### Maximum gap near the Fermi level, maximum atomic spin moment and maximum shift of a host atom computed for a set of point defects in crystals that contain calcium

The maximum gap near the Fermi level, maximum atomic spin moment and maximum shift of a host atom of 7 point defects in crystals that contain calcium were computed at the r2SCAN level with VASP 6.6.1. The table below collects the results.

```
crystal   crystal structure                             defect  max. gap near the Fermi level (eV)  max. spin moment of an atom (μB)  max. shift of a host atom (Å)
K2CaC2O6               R-3m        C vacancy, cell of 32 atoms                                 3.2                               0.8                           0.62
CsCaH3     cubic perovskite       Ca vacancy, cell of 39 atoms                                 3.2                               0.1                           0.10
Ca3AsCl3              Pm-3m       Cl vacancy, cell of 27 atoms                                 1.2                               0.0                           0.02
Ca2PbO4                Pbam       Ca vacancy, cell of 27 atoms                                 1.5                               0.6                           0.29
CaBr2              P4_2/mnm  Cu interstitial, cell of 25 atoms                                 1.5                               0.3                           0.26
CaH2                   Pnma   H interstitial, cell of 25 atoms                                 1.9                               0.1                           0.13
CaCl2                  Pnnm  Cl interstitial, cell of 25 atoms                                 4.2                               0.5                           0.77
```

Crystals with a larger maximum atomic spin moment mostly had a larger maximum shift of a host atom as well. The C vacancy in K2CaC2O6 and the Cl interstitial in CaCl2 did not follow this tendency. The C vacancy in K2CaC2O6 had the larger maximum atomic spin moment of the two (0.8 μB against 0.5 μB), but its maximum shift of a host atom of 0.62 Å was smaller than the 0.77 Å of the Cl interstitial in CaCl2. The Cl interstitial in CaCl2 had the largest maximum shift of a host atom in the table (0.77 Å), and the Cl vacancy in Ca3AsCl3 had the smallest maximum shift of a host atom (0.02 Å).